### Computed density and volume per atom for crystals of three elements

We calculate density and volume per atom for 15 crystals of three elements with PET-OMat-S, running UPET 0.3.1, and list the results below. The column of mean atomic mass comes from the chemical formula alone.

\begin{tabular}{lrrrr}
\hline
crystal & structure & mean atomic mass (u) & density (g/cm³) & volume per atom (Å³) \\
\hline
HfCrN & Cmmm & 81 & 10.822 & 12.505 \\
NiAuSn2 & P-3m1 & 123 & 10.156 & 20.154 \\
MnFeBi & P-62m & 107 & 9.887 & 17.901 \\
ScGaAu & P6\_3mc & 104 & 9.239 & 18.672 \\
NbRuGe2 & I-4m2 & 85 & 8.884 & 15.851 \\
MnCo2Ge & Heusler & 61 & 8.640 & 11.793 \\
TiNb2N3 & P4/mmm & 46 & 7.176 & 10.632 \\
Al4Ni3Ru & P4/mmm & 48 & 6.429 & 12.432 \\
BaNiCu2 & R3m & 81 & 6.376 & 21.038 \\
ZrNi7Si8 & Cmmm & 45 & 6.196 & 12.174 \\
GeSn3C2 & P3m1 & 75 & 6.178 & 20.285 \\
SrSnO3 & I4/mcm & 51 & 6.138 & 13.761 \\
Cd3CoS4 & Amm2 & 66 & 4.532 & 24.019 \\
Al6Cu2Ru & P-3m1 & 43 & 4.385 & 16.414 \\
Al4TeS3 & Pm-3m & 41 & 3.474 & 19.817 \\
\hline
\end{tabular}

Among these crystals, HfCrN shows the highest density (10.822 g/cm³), while Al4TeS3 shows the lowest (3.474 g/cm³). We see a general tendency for a higher mean atomic mass to go with a higher density. GeSn3C2 and TiNb2N3 do not fit the tendency. With the higher mean atomic mass (75 u against 46 u), GeSn3C2 still has the lower density (6.178 g/cm³ against 7.176 g/cm³). GeSn3C2 has heavier atoms than TiNb2N3 and still comes out less dense. Its atoms take up 20.285 Å³ each, against 10.632 Å³ in TiNb2N3. Since density is mean atomic mass over volume per atom, the extra room decides the comparison. Likewise, the comparison of BaNiCu2 with MnCo2Ge runs against the tendency. BaNiCu2 has the higher mean atomic mass, 81 u compared with 61 u, but its density of 6.376 g/cm³ is lower than the 8.640 g/cm³ we compute for MnCo2Ge. The larger volume per atom explains why BaNiCu2 is less dense than MnCo2Ge despite its heavier atoms. The volume per atom is 21.038 Å³ for BaNiCu2 and 11.793 Å³ for MnCo2Ge, and density equals mean atomic mass over volume per atom. For the 3 entries that contain aluminium, the mean density comes to 4.763 g/cm³. The other entries give 7.852 g/cm³.